Crystals that contain hafnium: mean nearest-neighbour distance and formation energy

The table lists the mean nearest-neighbour distance and formation energy of 19 crystals that contain hafnium, all calculated with PBE in VASP.

\begin{tabular}{lrrr}
\hline
crystal & structure & mean nearest-neighbour distance (Å) & formation energy (eV/atom) \\
\hline
SrHfSb2Te2 & P4mm & 3.081 & -0.73 \\
HfSnTe4 & I-4 & 2.761 & -0.26 \\
ZrHf3Si4 & Pmm2 & 2.717 & -0.48 \\
Zr3HfS8 & P-4m2 & 2.548 & -1.32 \\
ZrHfNbNiSi4 & P1 & 2.479 & -0.56 \\
Hf6TaB7 & C2/m & 2.374 & -0.46 \\
Zr3Hf3C2N4 & Amm2 & 2.283 & -1.54 \\
Zr5HfN4 & Pm & 2.280 & -1.45 \\
Hf5NbN6 & C2/m & 2.234 & -1.65 \\
HfWCN & P4/mmm & 2.212 & -0.68 \\
HfNbO4 & R-3m & 2.177 & -2.88 \\
HfCrC2 & R-3m & 2.161 & -0.36 \\
ZrHfGeO6 & P3m1 & 2.124 & -2.58 \\
ZrHf2SnO8 & Cmmm & 2.097 & -3.02 \\
Li4ZrHfO6 & C2 & 2.073 & -2.80 \\
HfNb3O8 & Pmm2 & 2.036 & -2.62 \\
HfVO4 & P-42\_1m & 1.955 & -2.90 \\
ZrHf2O6 & C222 & 1.952 & -3.27 \\
HfGeN2O & Cc & 1.841 & -1.28 \\
\hline
\end{tabular}

The formation energy ranges from -3.27 eV/atom for ZrHf2O6 to -0.26 eV/atom for HfSnTe4. On the whole, the crystals with the larger mean nearest-neighbour distance also have the higher formation energy.

Compare HfNbO4 and HfGeN2O. The mean nearest-neighbour distance of HfNbO4 is larger, 2.177 Å against 1.841 Å, but its formation energy is lower: -2.88 eV/atom against -1.28 eV/atom. The trend fails for Zr3HfS8 and HfCrC2 too. Here Zr3HfS8 carries the larger mean nearest-neighbour distance (2.548 Å against 2.161 Å), while the formation energy of Zr3HfS8, -1.32 eV/atom, is lower than the -0.36 eV/atom of HfCrC2. With a mean nearest-neighbour distance of 2.177 Å for HfNbO4 and 2.161 Å for HfCrC2, the two are close. Their formation energy is not: -2.88 eV/atom and -0.36 eV/atom.

Keep in mind that calculations like these do not reveal whether the crystals can all be made. Some of them exist only on paper.